**Band gaps of crystals that contain zinc**

With AM05 in Quantum ESPRESSO 7.5, the band gaps were calculated for 10 crystals that contain zinc. The results are listed in the table. Relaxation of the structures was done beforehand, with PBEsol. The mean atomic mass was not calculated here. It is given by the chemical formula alone.

```
crystal,structure,mean atomic mass (u),band gap (eV)
ZnPt3,Cu3Au type,163,0.00
Zn2HgTe3,I-4m2,119,0.45
MnZnCdTe3,Imm2,103,0.31
Zn2TeS,P6_3mc,73,0.32
Zn3SnO,Pm-3m,66,0.00
Zn11Co2,I-43m,64,0.00
CdZnS2,P3m1,60,1.33
MnZnCdS3,Imm2,55,0.60
MgZn3S4,P3m1,44,2.30
ZnO,zinc blende,41,0.63
```

Of these crystals, 4 contain sulfur. Their mean band gap is 1.14 eV. For the others, it is 0.23 eV. In most cases, a larger band gap goes with a lower mean atomic mass. Exceptions may occur. One exception is Zn2HgTe3 compared with Zn11Co2: Zn2HgTe3 has the larger band gap of the two (0.45 eV against 0.00 eV), yet its mean atomic mass is higher (119 u against 64 u).

It is known that AM05 usually gives band gaps smaller than those measured.